Each of the 12 crystals that contain silver in the table was calculated with PET-MAD-S 1.6 using UPET, and the columns give their mean nearest-neighbour distance, minimum optical phonon frequency and maximum zone-centre phonon frequency without LO shift.

```
crystal                mean nearest-neighbour distance (Å)  min. optical phonon at Γ (cm⁻¹)  max. phonon at Γ, no LO shift (cm⁻¹)
LuAgAs4O12 (P-1)                                    1.7370                          −141.36                                956.04
K2AgWCl6 (Fm-3m)                                    2.6777                           −62.66                                348.38
Ag2BrF (P4/mmm)                                     2.6051                           −61.47                                204.88
Sc3AgAs2Te2 (P-4m2)                                 2.6987                            15.56                                282.83
AgAu3Se2 (R-3m)                                     2.7292                            20.86                                148.07
Li2AgSb (Cmcm)                                      2.7699                            44.49                                350.77
NaAgIBr (R3m)                                       2.9692                            48.13                                152.38
InAgSn (half-Heusler)                               2.9341                            60.43                                131.28
InAg7 (Fm-3m)                                       2.9396                            65.39                                159.66
ZrAg2WO6 (R-3)                                      2.0321                            66.77                                868.84
SrAg2Si2 (I4/mmm)                                   2.6489                            89.32                                407.62
Zn2CoAg (P4/mmm)                                    2.5386                            92.13                                240.98
```

The mean nearest-neighbour distance ranges from 1.7370 Å for LuAgAs4O12 to 2.9692 Å for NaAgIBr. As a rule, though not always, a crystal with a larger mean nearest-neighbour distance has a lower maximum zone-centre phonon frequency without LO shift. Li2AgSb and Ag2BrF show that the rule can fail. The mean nearest-neighbour distance is larger for Li2AgSb (2.7699 Å) than for Ag2BrF (2.6051 Å), whereas the maximum zone-centre phonon frequency without LO shift is higher for Li2AgSb (350.77 cm⁻¹) than for Ag2BrF (204.88 cm⁻¹). The phonon frequencies are collected in the table. Following common practice, an imaginary frequency is written with a negative sign, and its presence means that this form of the structure is not stable.